The following 8 films with (0001) faces were calculated with HSE06@PBE in GPAW 26.7.0. The table gives their minimum direct gap, electron affinity and ionisation energy. Before the present calculations, each structure was relaxed with PBEsol.

| crystal | crystal structure | film | minimum direct gap (eV) | electron affinity (eV) | ionisation energy (eV) |
|---|---|---|---|---|---|
| Sn3N4(0001) | P6_3/m | 5.2 Å | 1.190 | 5.48 | 6.47 |
| K3Sb(0001) | P6_3/mmc | 16.0 Å | 1.045 | 1.72 | 2.72 |
| SiSn(0001) | P6_3/mmc | 6.9 Å, H-capped | 1.319 | 3.65 | 4.97 |
| Ga2O3(0001) | R-3c | 11.2 Å | 4.580 | 3.66 | 8.21 |
| SiGe(0001) | P6_3/mmc | 6.4 Å, H-capped | 2.157 | 3.00 | 5.11 |
| Rb3Sb(0001) | P6_3/mmc | 5.6 Å | 0.968 | 1.63 | 2.40 |
| CaMg2Sb2(0001) | P-3m1 | 22.4 Å | 2.348 | 2.43 | 4.17 |
| Si(0001) | P6_3/mmc | 15.8 Å, H-capped | 1.937 | 3.58 | 4.81 |

The electron affinity mostly increases along with the ionisation energy, with some exceptions. Compare Ga2O3(0001) and Sn3N4(0001): the ionisation energy is 8.21 eV for Ga2O3(0001) and 6.47 eV for Sn3N4(0001), so Ga2O3(0001) has the higher ionisation energy. Its electron affinity is nevertheless smaller, at 3.66 eV against 5.48 eV.